The ionisation energy and band gap shown below were computed for 14 films that contain silicon using HSE06 in VASP. The geometries were taken from an earlier relaxation with r2SCAN.

<table>
<tr><th>crystal</th><th>crystal structure</th><th>film</th><th>ionisation energy (eV)</th><th>band gap (eV)</th></tr>
<tr><td>Ba2Si(111)</td><td>antifluorite</td><td>4.6 Å</td><td>2.254</td><td>0.45</td></tr>
<tr><td>SrGaSiH(11-20)</td><td>P3m1</td><td>4.2 Å</td><td>4.059</td><td>1.11</td></tr>
<tr><td>Mg2Si(110)</td><td>antifluorite</td><td>9.0 Å</td><td>4.119</td><td>1.00</td></tr>
<tr><td>CrSi2(0001)</td><td>P6_422</td><td>10.5 Å</td><td>4.231</td><td>0.46</td></tr>
<tr><td>Si2Ge3Sn(100)</td><td>Pmn2_1</td><td>6.1 Å, H-capped</td><td>5.093</td><td>2.15</td></tr>
<tr><td>CdSiSbN(11-20)</td><td>P3m1</td><td>9.8 Å</td><td>5.136</td><td>1.43</td></tr>
<tr><td>SiSn(001)</td><td>Pmma</td><td>6.1 Å, H-capped</td><td>5.408</td><td>1.78</td></tr>
<tr><td>CuSi2N3(110)</td><td>Cmc2_1</td><td>9.5 Å</td><td>5.502</td><td>3.51</td></tr>
<tr><td>SiC(10-10)</td><td>wurtzite</td><td>13.3 Å, H-capped</td><td>5.541</td><td>3.57</td></tr>
<tr><td>Cu2SiSe3(010)</td><td>Cc</td><td>17.4 Å</td><td>5.744</td><td>1.18</td></tr>
<tr><td>Si2GeN4(010)</td><td>P2_1/m</td><td>5.9 Å</td><td>6.949</td><td>2.91</td></tr>
<tr><td>ThSiO4(110)</td><td>I4_1/amd</td><td>5.0 Å</td><td>7.880</td><td>5.35</td></tr>
<tr><td>HfSiO4(100)</td><td>P-42_1m</td><td>4.5 Å</td><td>9.334</td><td>6.76</td></tr>
<tr><td>SnSiO4(110)</td><td>C222_1</td><td>15.4 Å</td><td>9.551</td><td>4.41</td></tr>
</table>

In terms of ionisation energy, the table spans from Ba2Si(111), at 2.254 eV, up to SnSiO4(110), at 9.551 eV. A higher ionisation energy generally goes along with a larger band gap in this set. Among the departures from this tendency is Cu2SiSe3(010). Its ionisation energy of 5.744 eV exceeds the 5.093 eV of Si2Ge3Sn(100), whereas its band gap (1.18 eV) is smaller than the 2.15 eV found for Si2Ge3Sn(100).